### A table of films that contain germanium with mean nearest-neighbour distance and surface energy

Here are 12 films that contain germanium. We calculated their mean nearest-neighbour distance and surface energy with PET-OMAD-S, using UPET 0.3.1.

```
crystal             crystal structure    film  mean nearest-neighbour distance (Å)  surface energy (J/m²)
W2MoSi4Ge2(010)                  Imm2   9.8 Å                                 2.58                    2.4
WSiGe(100)                       I4mm   4.9 Å                                 2.49                    2.3
ZrTiGe2(11-20)                   R-3m   7.6 Å                                 2.55                    1.9
WGe2(110)                      I4/mmm   9.5 Å                                 2.60                    1.7
Si3GeC2(100)                     Imm2   6.2 Å                                 1.92                    1.7
ZrTiSi2Ge2(100)                    C2   8.8 Å                                 2.56                    1.6
ScZrGa2Ge2(010)                  Amm2   7.7 Å                                 2.73                    1.3
Si3Ge3SnC(010)                     Cm   7.6 Å                                 2.15                    1.1
Si3Ge2Sn2C3(11-20)                R3m   3.6 Å                                 1.99                    0.9
GeSn3C2(11-20)                   P3m1   5.7 Å                                 2.09                    0.6
GePb(110)                 zinc blende  18.2 Å                                 2.74                    0.6
Au2Ge2Te5(11-20)                P-3m1   8.4 Å                                 2.72                    0.4
```

In this set of crystals, the surface energy and the mean nearest-neighbour distance don't show a clear connection. Which crystal has the highest surface energy? That's W2MoSi4Ge2(010), at 2.4 J/m². The lowest belongs to Au2Ge2Te5(11-20), at 0.4 J/m². There are 3 crystals here that contain tungsten. On average their surface energy is 2.1 J/m², against 1.1 J/m² for the remaining ones.